This table holds calculated values of the product of resistivity and mean free path, c-axis Drude plasma energy and minimum optical phonon frequency for 6 crystals of space group P3m1. All calculations used PBE and were run in VASP.

| crystal | resistivity × mean free path (×10⁻¹⁶ Ω m²) | c-axis Drude plasma energy (eV) | min. optical phonon at Γ (cm⁻¹) |
|---|---|---|---|
| InCuAuSn | 10.3 | 6.399 | 81.59 |
| WMoN2 | 9.3 | 5.969 | 94.56 |
| AlNiCu | 9.0 | 6.700 | 104.84 |
| TaVN2 | 24.8 | 3.065 | 115.49 |
| ZrWC | 44.8 | 1.526 | 128.56 |
| Al3NiCu | 14.6 | 4.950 | 156.56 |

Al3NiCu has the highest minimum optical phonon frequency in the table, 156.56 cm⁻¹, and InCuAuSn the lowest, 81.59 cm⁻¹. As a rule, the c-axis Drude plasma energy tends to be lower where the minimum optical phonon frequency is higher. Against the tendency, the c-axis Drude plasma energy of AlNiCu is higher than that of InCuAuSn (6.700 eV against 6.399 eV), even though AlNiCu has the higher minimum optical phonon frequency (104.84 cm⁻¹ against 81.59 cm⁻¹).